Calculated minimum direct gap, elastic constant C12 and elastic constant C11 for crystals that contain potassium

Calculated here with PBEsol in GPAW 26.7.0: minimum direct gap, elastic constant C12 and elastic constant C11 of 9 crystals that contain potassium, one row per crystal.

| crystal | structure | minimum direct gap (eV) | C12 (GPa) | C11 (GPa) |
|---|---|---|---|---|
| K2TaNbO6 | Fm-3m | 1.8 | 77 | 432.8 |
| KPb2PCl2 | P-6m2 | 0.5 | 26 | 48.5 |
| K2BaS2 | P-3m1 | 2.8 | 21 | 49.3 |
| K2AgI3 | P-3m1 | 2.4 | 20 | 23.8 |
| K2NaRhF6 | Fm-3m | 1.9 | 18 | 103.6 |
| KTlCl2 | P-3m1 | 3.5 | 17 | 26.4 |
| KLi2Sb | Heusler | 1.7 | 11 | 59.1 |
| K3SbTe4 | I-43m | 0.2 | 7 | 24.6 |
| KH | rock salt | 3.3 | 6 | 33.9 |

Across these crystals, minimum direct gap and elastic constant C11 do not follow each other in any evident way. The largest minimum direct gap in the table belongs to KTlCl2 (3.5 eV), the smallest minimum direct gap to K3SbTe4 (0.2 eV).